Computed values of band gap, mean nearest-neighbour distance and electron affinity for films with (001) faces that contain chlorine

Every value in the table below is a calculated one: VASP 6.6.1 was used with r2SCAN to obtain the band gap, mean nearest-neighbour distance and electron affinity of 12 films with (001) faces that contain chlorine.

| crystal | crystal structure | film | band gap (eV) | mean nearest-neighbour distance (Å) | electron affinity (eV) |
|---|---|---|---|---|---|
| CaCl2(001) | Pnnm | 10.3 Å | 5.731 | 2.67 | 1.3 |
| NaCl(001) | rock salt | 14.0 Å | 5.975 | 2.77 | 1.1 |
| CsCl(001) | rock salt | 14.2 Å | 5.356 | 3.47 | 0.7 |
| TlCl(001) | rock salt | 9.5 Å | 3.109 | 3.14 | 2.6 |
| CsClO4(001) | F-43m | 4.0 Å | 6.396 | 1.76 | 0.8 |
| CdCl2(001) | Pnnm | 9.7 Å | 3.065 | 2.55 | 4.6 |
| Na2AgCl3(001) | – | 8 Å, Na at the surface | 2.554 | 2.72 | 2.5 |
| BaCl2(001) | Pnma | 4.7 Å | 6.362 | 3.04 | 1.8 |
| Rb2CuBr2Cl2(001) | Cmce | 10.7 Å | 0.826 | 2.62 | 5.5 |
| AgCl(001) | rock salt | 5.4 Å | 1.876 | 2.71 | 4.1 |
| InCl(001) | Cmcm | 6.7 Å | 2.308 | 2.78 | 3.1 |
| CsAgCl2(001) | Cmcm | 5.5 Å | 3.422 | 2.78 | 2.2 |

If you sort the table by band gap, you will find that a larger band gap generally means a smaller electron affinity. One exception is worth pointing out: BaCl2(001) has a larger band gap than CsCl(001) (6.362 eV against 5.356 eV), but its electron affinity is larger, 1.8 eV compared with 0.7 eV. TlCl(001) and CdCl2(001) have nearly the same band gap, 3.109 eV and 3.065 eV, but clearly different values of electron affinity: 2.6 eV and 4.6 eV. The electron affinity ranges from 0.7 eV for CsCl(001) up to 5.5 eV for Rb2CuBr2Cl2(001). If we separate out the 3 crystals that contain caesium, their electron affinity averages 1.2 eV, against 3.0 eV for the others.